# Maximum atomic spin moment and maximum gap near the Fermi level for a set of point defects in crystals that contain aluminium

The table lists the maximum atomic spin moment and maximum gap near the Fermi level of 18 point defects in crystals that contain aluminium, calculated with LDA in GPAW 26.7.0. Structural relaxation preceded these calculations and was carried out with PBEsol.

| crystal | crystal structure | defect | max. spin moment of an atom (μB) | max. gap near the Fermi level (eV) |
|---|---|---|---|---|
| AlPO4 | I-4 | Pb-doped, −1% biaxial strain in the (001) plane, cell of 48 atoms | 0.195 | 3.9 |
| AlCl3 | – | 16.7% Se, sheet | 0.372 | 3.8 |
| Al3GaB2N6 | Cm | B vacancy (site 2 of 2), cell of 35 atoms | 0.162 | 3.7 |
| Al2O3 | C2/m | 16.7% N | 0.274 | 2.8 |
| Al2GaInO6 | Cm | Al vacancy (6-fold site), cell of 29 atoms | 0.385 | 2.6 |
| ScAlBi2O6 | R3 | 25% Cd | 0.121 | 2.5 |
| GaAlN2 | Cm | Ga vacancy (site 2 of 3), cell of 35 atoms | 0.225 | 2.4 |
| Al2CdS4 | I-4 | Al vacancy (site 2 of 2), cell of 34 atoms | 0.306 | 2.2 |
| AlGa5N6 | P31m | Ga vacancy (site 1 of 2), cell of 35 atoms | 0.234 | 1.9 |
| Al2GaN3 | Cm | Pb-doped, cell of 36 atoms | 0.138 | 1.8 |
| ScAlGa2N4 | Pm | Pb-doped, cell of 32 atoms | 0.122 | 1.6 |
| AlBN2 | Pm | N interstitial, cell of 33 atoms | 0.174 | 1.6 |
| AlGa2InO6 | R3 | Pb-doped, cell of 40 atoms | 0.204 | 1.4 |
| GaAl3N4 | P-43m | Si-doped, cell of 32 atoms | 0.195 | 1.3 |
| Al2Ga3P5 | R3m | P-on-Ga antisite (site 2 of 3), cell of 30 atoms | 0.000 | 0.7 |
| Al2S3 | R-3c | S-on-Al antisite, cell of 30 atoms | 0.215 | 0.6 |
| Al2Ga4As5P | P3m1 | Ti-doped, cell of 36 atoms | 0.586 | 0.5 |
| Al2Ga3InN6 | P3m1 | Mn-doped, cell of 36 atoms | 3.345 | 0.3 |

The maximum gap near the Fermi level varies without clear dependence on the maximum atomic spin moment in this table. The maximum atomic spin moment ranges from 0.000 μB for the P-on-Ga antisite in Al2Ga3P5 to 3.345 μB for Mn-doped Al2Ga3InN6.